Calculated density of states near the Fermi level, change in volume per atom and distance to the site's neighbours of point defects in crystals that contain tantalum

For 13 point defects in crystals that contain tantalum we calculated the density of states near the Fermi level, change in volume per atom and distance to the site's neighbours with LDA in Quantum ESPRESSO 7.5, and the results are in the table below.

```
crystal    crystal structure                                            defect  DOS within 0.4 eV of the Fermi level (states/eV per atom)  change in volume (%)  mean distance to neighbours (Å)
Li2ScTa                 Pmm2                                            25% Zn                                                        0.7                 -4.00                            2.851
Ta3Nb2                  C2/m                        Mo-doped, cell of 25 atoms                                                        1.2                 -0.60                            2.775
TaFeS4                 P-6m2                                            25% Br                                                        0.4                  4.04                            2.605
Ta5Si3                I4/mcm                                            10% Nb                                                        0.4                  0.15                            2.531
TaNbCN                   R3m                        Cl-doped, cell of 28 atoms                                                        0.4                  3.15                            2.527
TaMoS4                 P-6m2                                            25% Cl                                                        0.7                  0.03                            2.514
TaSe2              CdI2 type  25% P, −2.25% biaxial strain in the (0001) plane                                                        0.4                 -3.99                            2.445
TaWMo3P5                P3m1                         C-doped, cell of 40 atoms                                                        0.4                 -1.33                            2.331
TaNb3N4                P-6m2                                             25% O                                                        0.4                  1.33                            2.250
ZrTa5C6                P-3m1                                           16.7% B                                                        0.3                  1.37                            2.250
HfTaC2                  R-3m                                             25% N                                                        0.3                 -1.31                            2.241
Ta4NbC5                 R-3m                                          8.33% Hf                                                        0.3                  0.63                            2.239
Na2TaZnO4              P-6m2                                             25% N                                                        0.1                 -5.33                            2.021
```

The largest distance to the site's neighbours in the table belongs to Li2ScTa with 25% Zn (2.851 Å), the smallest distance to the site's neighbours to Na2TaZnO4 with 25% N (2.021 Å). There is a rough trend that the distance to the site's neighbours is larger where the density of states near the Fermi level is higher. TaMoS4 with 25% Cl and TaFeS4 with 25% Br do not follow this. The density of states near the Fermi level of TaMoS4 with 25% Cl is higher (0.7 states/eV per atom versus 0.4 states/eV per atom), but its distance to the site's neighbours of 2.514 Å is smaller than the 2.605 Å of TaFeS4 with 25% Br.